### Density and mean nearest-neighbour distance of crystals of space group I4/mmm

The values of density and mean nearest-neighbour distance in this table are calculated, not measured. They come from PET-MAD-S 1.6 runs in UPET 0.3.1 for 17 crystals of space group I4/mmm.

```
crystal,density (g/cm³),mean nearest-neighbour distance (Å)
In2Ag,8.46,3.0279
Ge,4.94,2.4544
Zr4As4C,4.76,2.5180
Ba2HfS4,5.00,2.6693
Ta2NbC3,12.16,2.2245
Li2BC2,1.63,1.7392
Co3NiSi8,5.08,2.2985
Zn4CI4,6.33,2.6329
Cd3Te2S,6.67,2.7753
Hf3Nb2C5,10.91,2.2598
Zn3Ru,9.22,2.6161
Ba4BiSb2AsO12,7.08,2.1782
Li2InPb,6.71,2.9702
Rb2AgPdF6,5.10,2.2804
PdPt2,18.03,2.7799
Ti2Cd,6.34,2.8261
MgCu2,6.04,2.5547
```

No clear link between density and mean nearest-neighbour distance appears here.